The table below lists the band gaps of 10 crystals of space group P4/mmm, calculated at the PBEsol0 level with VASP 6.6.1. Prior to these calculations, all structures were relaxed with PBEsol. The mean atomic mass is not a calculated result but follows directly from the chemical formula.

```json
[
  {"crystal": "Rb2ICl", "mean atomic mass (u)": 83.3, "band gap (eV)": 5.9},
  {"crystal": "Na4H3F", "mean atomic mass (u)": 14.2, "band gap (eV)": 5.7},
  {"crystal": "Sr2TiSnO6", "mean atomic mass (u)": 43.8, "band gap (eV)": 4.1},
  {"crystal": "Ba2ZrTiO6", "mean atomic mass (u)": 51.0, "band gap (eV)": 4.0},
  {"crystal": "Ba2TiSnO6", "mean atomic mass (u)": 53.7, "band gap (eV)": 4.0},
  {"crystal": "BaTi2PbO6", "mean atomic mass (u)": 53.6, "band gap (eV)": 3.8},
  {"crystal": "Sc2AlInN4", "mean atomic mass (u)": 36.0, "band gap (eV)": 2.6},
  {"crystal": "YSc2AlN4", "mean atomic mass (u)": 32.7, "band gap (eV)": 1.8},
  {"crystal": "Sr6TeCN2", "mean atomic mass (u)": 69.3, "band gap (eV)": 1.3},
  {"crystal": "Sr6SeCN2", "mean atomic mass (u)": 64.5, "band gap (eV)": 1.1}
]
```

The band gap is largest for Rb2ICl (5.9 eV) and smallest for Sr6SeCN2 (1.1 eV). In this set of crystals, knowing the band gap gives little indication of the mean atomic mass. The 4 crystals that contain nitrogen have a mean band gap of 1.7 eV, while the remaining ones average 4.6 eV.